Crystals of space group P4/mmm compared by net spin moment per atom and degree of spin polarisation near the Fermi level

Here we compare 11 crystals of space group P4/mmm. For each one the table gives the net spin moment per atom and degree of spin polarisation near the Fermi level. The values come from rVV10 calculations in VASP. PBEsol provides the relaxed structures. The calculations here start from them.

\begin{tabular}{lrr}
\hline
crystal & net moment per atom (μB) & degree of spin polarisation (\%) \\
\hline
MnAl2Ir & 0.4 & 66.5 \\
MnAl2Co & 0.4 & 62.2 \\
Sr2TiFeO6 & 0.3 & 59.8 \\
MnAl2Ni & 0.2 & 47.5 \\
BaMnAu2 & 1.0 & 42.3 \\
ZrHfV2N4 & 0.3 & 40.5 \\
MnAl & 1.1 & 37.6 \\
Mn2CdSi & 1.1 & 34.0 \\
Sr2AlFeO6 & 0.3 & 25.9 \\
TiCu2Au & 0.1 & 24.0 \\
FeNi & 1.5 & 22.6 \\
\hline
\end{tabular}

We find no clear link between the degree of spin polarisation near the Fermi level and the net spin moment per atom in these crystals. Group the crystals. Those that contain manganese (6 of them) average 48.4 % in degree of spin polarisation near the Fermi level. The remaining ones average 34.6 %.